We consider 12 point defects in crystals that contain carbon. Their outward shift of the neighbours and defect formation energy were calculated at the PET-OMAD-S level with UPET and are listed in the table.

```
crystal      crystal structure                                               defect  mean outward shift of neighbours (Å)  defect formation energy (eV)
TaSiC2                     R3m  C vacancy (next to 3 Si and 1 Ta), cell of 27 atoms                                 -0.08                         1.369
Si2GeC                    P3m1     C-on-Si antisite (3-fold site), cell of 36 atoms                                 -0.27                         4.641
TaC                     P6_3mc           Ta vacancy (site 1 of 2), cell of 31 atoms                                  0.09                         4.301
Si3Ge3Sn2C2                R3m   Sn-on-Ge antisite (next to 3 Si), cell of 30 atoms                                  0.17                         0.834
NbAlSiC                    R3m                         Si vacancy, cell of 27 atoms                                 -0.02                         1.750
Si4GeSn2C5                  Cm            C vacancy (site 4 of 5), cell of 35 atoms                                 -0.25                         1.916
Si2GeSnC2                 P3m1          Si vacancy (next to 4 Ge), cell of 35 atoms                                 -0.41                        -0.432
SiSn3C4                  P-43m                          C vacancy, cell of 31 atoms                                  0.03                         0.363
WSiC2                      R3m                         Si vacancy, cell of 27 atoms                                  0.22                         4.300
LiB2C4                    Cmmm                    C-on-B antisite, cell of 28 atoms                                 -0.07                        -1.120
SiC                   wurtzite                   C-on-Si antisite, cell of 36 atoms                                 -0.22                         4.060
NbSiC2                    P3m1           Nb vacancy (site 1 of 2), cell of 31 atoms                                  0.14                         3.808
```

The data give no clear sign that the outward shift of the neighbours depends on the defect formation energy. Taking only the 4 crystals that contain germanium, the mean outward shift of the neighbours comes to -0.19 Å. Over all other entries it is 0.01 Å.

Each defect is neutral, and its energy is defined for atoms exchanged with the pure elements.